## Crystals of two elements: formation energy, mean nearest-neighbour distance and density

The table lists the formation energy, mean nearest-neighbour distance and density of 6 crystals of two elements, calculated with SevenNet-l3i5+D3(BJ) in SevenNet 0.13.0. The mean atomic masses were not computed but derived from the formulas.

| crystal | structure | mean atomic mass (u) | formation energy (eV/atom) | mean nearest-neighbour distance (Å) | density (g/cm³) |
|---|---|---|---|---|---|
| HfSe2 | Pca2_1 | 112.14 | -1.2156 | 2.63 | 8.484 |
| TiO2 | P4_2/mnm | 26.62 | -3.0525 | 1.96 | 4.204 |
| Rb2S | P6_3/mmc | 67.67 | -1.0779 | 3.34 | 3.461 |
| CaF2 | Pnma | 26.02 | -4.0101 | 2.32 | 3.454 |
| CaF2 | P4/mmm | 26.02 | -3.8077 | 2.39 | 3.134 |
| RbN3 | P4/mmm | 31.87 | -0.2701 | 1.66 | 2.706 |

No crystal in the table exceeds the formation energy of RbN3, -0.2701 eV/atom, and none falls below that of CaF2 (Pnma), -4.0101 eV/atom. For most crystals, the higher the formation energy, the higher the mean atomic mass. RbN3 and HfSe2 go against this. RbN3 has the higher formation energy (-0.2701 eV/atom against -1.2156 eV/atom), yet its mean atomic mass, 31.87 u, is lower than that of HfSe2, 112.14 u.